## Defect formation energy and maximum shift of a host atom of copper interstitials

The table lists 7 copper interstitials. For each crystal it gives the defect formation energy and maximum shift of a host atom. All values were calculated with PBEsol in VASP 6.6.1.

```
crystal  crystal structure                                                                    defect  defect formation energy (eV)  max. shift of a host atom (Å)
Mg2Si         antifluorite                                         Cu interstitial, cell of 25 atoms                         0.695                            0.0
Si                    R-3m  Cu interstitial, −2% biaxial strain in the (111) plane, cell of 33 atoms                         1.304                            0.1
ZnS                 P6_3mc                                         Cu interstitial, cell of 33 atoms                         2.895                            0.2
MgSe              wurtzite                                         Cu interstitial, cell of 37 atoms                         2.273                            0.2
ZrHf3O8               Pmm2                                         Cu interstitial, cell of 25 atoms                         5.653                            0.2
CuScO2                R-3m                                         Cu interstitial, cell of 29 atoms                         2.962                            0.4
ZnO               wurtzite                                         Cu interstitial, cell of 37 atoms                         3.347                            1.1
```

The defect formation energy ranges from 0.695 eV to 5.653 eV. The low end is the Cu interstitial in Mg2Si. The high end is the Cu interstitial in ZrHf3O8. The defect formation energy mostly grows with the maximum shift of a host atom. A few crystals may break this pattern. Compare the Cu interstitial in CuScO2 with the Cu interstitial in ZrHf3O8. The maximum shift of a host atom is larger for the Cu interstitial in CuScO2, at 0.4 Å against 0.2 Å. The defect formation energy of the Cu interstitial in CuScO2, 2.962 eV, is nevertheless lower than that of the Cu interstitial in ZrHf3O8, 5.653 eV. Each defect is neutral. Its energy assumes that atoms come from or go to the pure elements.